## Crystals of space group C2/m: volume per atom and formation energy

The volume per atom and formation energy were calculated for 8 crystals of space group C2/m. The method is WC. The program is SIESTA. The mean atomic mass comes from the formula, not from the calculations.

| crystal | volume per atom (Å³) | formation energy (eV/atom) | mean atomic mass (u) |
|---|---|---|---|
| Ti2Ta3C5 | 10.7 | −0.899 | 69.86 |
| Li2AgF3 | 10.7 | −2.307 | 29.79 |
| Mg2Mn3O8 | 10.1 | −2.281 | 26.26 |
| Ge5Sn2Se7 | 23.9 | −0.332 | 82.38 |
| BiP6 | 18.8 | 0.145 | 56.40 |
| Ag3Mo5 | 16.0 | 0.509 | 100.42 |
| Cd2Ag3BiO6 | 15.9 | −0.669 | 71.12 |
| LiCuO2 | 9.3 | −1.147 | 25.62 |

Crystals with a larger volume per atom mostly have a higher formation energy. Li2AgF3 is an exception. Its volume per atom is larger than that of LiCuO2 (10.7 Å³ against 9.3 Å³). But its formation energy is lower: −2.307 eV/atom against −1.147 eV/atom. For Ag3Mo5, the volume per atom is 16.0 Å³ and the formation energy is 0.509 eV/atom. For Cd2Ag3BiO6, they are 15.9 Å³ and −0.669 eV/atom. So the volume per atom matches closely, but the formation energy clearly differs.